## Calculated lattice parameter c and band gap of crystals of space group R-3m that contain chlorine

The table below gives the lattice parameter c and band gap of 7 crystals of space group R-3m that contain chlorine, as calculated with rev-vdW-DF2 in CP2K 2026.2.

| crystal | c (Å) | band gap (eV) |
|---|---|---|
| Li2HCl | 16.1028 | 4.159 |
| CdCl2 | 17.3420 | 3.090 |
| Li4NCl | 19.8649 | 1.822 |
| Cs2Pb2Br3Cl3 | 20.2436 | 1.864 |
| NaInCl4 | 20.6164 | 1.537 |
| LaTaP2Cl2 | 21.5892 | 0.000 |
| SrCaCl4 | 23.6278 | 4.947 |

The largest lattice parameter c in the table is found for SrCaCl4 (23.6278 Å), and the smallest for Li2HCl (16.1028 Å). No clear tendency is found when the band gap is compared with the lattice parameter c in this set.